# Calculated transverse speed of sound, mean nearest-neighbour distance, longitudinal speed of sound and bulk modulus of crystals of space group Cm

Here we turn to 9 crystals of space group Cm, whose transverse speed of sound, mean nearest-neighbour distance, longitudinal speed of sound and bulk modulus were calculated with MACE-MPA-0. All calculations were made in MACE, and the table below sets out the results.

\begin{tabular}{lrrrr}
\hline
crystal & transverse speed of sound (km/s) & mean nearest-neighbour distance (Å) & longitudinal speed of sound (km/s) & bulk modulus (GPa) \\
\hline
SiPb2C & 1.2 & 2.24 & 2.5 & 31.75 \\
Li4SiGeS6 & 2.7 & 2.25 & 5.0 & 33.08 \\
In6Sb5As & 1.8 & 2.80 & 3.5 & 41.72 \\
Zn3CdHg2S6 & 2.0 & 2.41 & 4.0 & 57.05 \\
Si4Ge4Sn3Pb & 2.1 & 2.48 & 4.2 & 58.66 \\
Si2Ge3Sn & 2.6 & 2.44 & 4.8 & 63.17 \\
AlGa4As5 & 2.7 & 2.48 & 4.9 & 68.46 \\
ScAlGa4N6 & 4.1 & 1.95 & 7.3 & 155.68 \\
WMo2Si5Ge & 4.7 & 2.60 & 7.8 & 249.48 \\
\hline
\end{tabular}

The highest transverse speed of sound in the table belongs to WMo2Si5Ge (4.7 km/s), the lowest to SiPb2C (1.2 km/s). On the whole, the longitudinal speed of sound is higher where the transverse speed of sound is higher. This is a tendency, not a strict law.